**Results for crystals that contain nickel: maximum atomic spin moments**

VASP 6.6.1 was used with r2SCAN to calculate the maximum atomic spin moments of 18 crystals that contain nickel. The table gives the results. Before these calculations, the structures had been relaxed with PBE+U. The mean atomic mass is not a calculated result. It follows from the formula.

| crystal | structure | max. spin moment of an atom (μB) | mean atomic mass (u) |
|---|---|---|---|
| Na2MgNiF7 | Imma | 1.0 | 23.8 |
| Y2NiBiO7 | Imma | 1.1 | 50.7 |
| Ba4In2Ni2O9 | Fmmm | 1.4 | 61.2 |
| Na6Ni2O5 | P4_2/mnm | 1.4 | 25.8 |
| K14Ni2O9 | P1 | 1.6 | 32.3 |
| Li2Ni2TeO6 | C2/m | 1.7 | 32.3 |
| Rb2V2NiO7 | P2_12_12 | 1.7 | 37.0 |
| Ca3Ta2NiO9 | P-3m1 | 1.7 | 45.7 |
| Ba2Zn2NiF10 | C2/m | 1.7 | 43.6 |
| K2CaNiF6 | P4/mmm | 1.8 | 29.1 |
| Ni5CuF12 | Cmmm | 1.8 | 32.5 |
| GaNiF5 | Cmcm | 1.8 | 31.9 |
| Sr2ScNiO5 | Ima2 | 1.8 | 39.9 |
| RbNiF4 | Pmmn | 2.1 | 36.7 |
| Rb2CoNi3F10 | P-1 | 2.8 | 37.2 |
| Mn4TlNi3O12 | Im-3 | 3.2 | 39.6 |
| CsMnNiF6 | Imma | 3.8 | 40.1 |
| CdFeNi4O8 | F-43m | 3.9 | 37.9 |

The maximum atomic spin moment ranges from 1.0 μB for Na2MgNiF7 to 3.9 μB for CdFeNi4O8. Sorting by the mean atomic mass does not sort the maximum atomic spin moment in any clear way. Sr2ScNiO5 and CsMnNiF6 have nearly the same mean atomic mass, 39.9 u and 40.1 u. Their maximum atomic spin moment differs clearly, 1.8 μB against 3.8 μB.